Collected here are the substitution energy and change in volume per atom of 10 point defects in crystals that contain sulfur, as obtained from MACE-MPA-0+D3(BJ) calculations in MACE.

| crystal | crystal structure | defect | substitution energy (eV) | change in volume (%) |
|---|---|---|---|---|
| SnS2 | P6_3mc | N-doped, cell of 24 atoms | 2.7 | -2.2 |
| GaIn3Se2S2 | P3m1 | Br-doped, cell of 32 atoms | -0.4 | -0.1 |
| PtSn2S6 | C2/m | Cl-doped, cell of 27 atoms | -0.3 | 1.3 |
| SbSBr | Pnma | Cl-doped, cell of 24 atoms | -0.2 | -0.6 |
| In2SeS | R3m | Cl-doped, cell of 28 atoms | -0.7 | -0.7 |
| Mo2SeS3 | P-3m1 | Bi-doped, cell of 36 atoms | 1.6 | 1.3 |
| Sn4Se3S5 | Cm | Cl-doped, cell of 24 atoms | -0.8 | 1.1 |
| Y2CdS4 | spinel | Bi-doped, cell of 28 atoms | 1.3 | 1.3 |
| W4Se7S | P3m1 | Ga-doped, cell of 36 atoms | 2.4 | 0.3 |
| ZnS | wurtzite | Re-doped, cell of 48 atoms | 3.7 | -0.2 |

Judging from these values, substitution energy and change in volume per atom are not related in any evident manner.

In what follows, defects are neutral, and each energy assumes that atoms are exchanged with the pure elements.